## Crystals of space group I4/mmm: calculated maximum zone-centre phonon frequency without LO shift, Young's modulus and elastic constant C13

We calculated the maximum zone-centre phonon frequency without LO shift, Young's modulus and elastic constant C13 of 6 crystals of space group I4/mmm with WC as implemented in SIESTA, and the table that follows reports the values obtained.

<table>
<tr><th>crystal</th><th>max. phonon at Γ, no LO shift (cm⁻¹)</th><th>Young's modulus (GPa)</th><th>C13 (GPa)</th></tr>
<tr><td>WSi2</td><td>447.50</td><td>456.23</td><td>96</td></tr>
<tr><td>Ti2N2O</td><td>778.68</td><td>117.26</td><td>136</td></tr>
<tr><td>Zr2N2O</td><td>763.30</td><td>100.94</td><td>129</td></tr>
<tr><td>Y2AuO4</td><td>723.74</td><td>92.73</td><td>43</td></tr>
<tr><td>BaLi2Se2</td><td>416.90</td><td>63.82</td><td>25</td></tr>
<tr><td>BaAu2Se2</td><td>157.92</td><td>50.85</td><td>56</td></tr>
</table>

Of all the crystals listed, Ti2N2O shows the highest maximum zone-centre phonon frequency without LO shift (778.68 cm⁻¹) and BaAu2Se2 the lowest (157.92 cm⁻¹). Crystals with a higher maximum zone-centre phonon frequency without LO shift tend to have a higher elastic constant C13 as well, although the trend is not strict. An exception to the trend appears when Y2AuO4 is compared with WSi2. The maximum zone-centre phonon frequency without LO shift of Y2AuO4, 723.74 cm⁻¹, is higher than that of WSi2, 447.50 cm⁻¹, and still its elastic constant C13 is lower, 43 GPa against 96 GPa. If only the 3 crystals that contain oxygen are considered, the average maximum zone-centre phonon frequency without LO shift is 755.24 cm⁻¹, whereas the other crystals give an average of 340.77 cm⁻¹.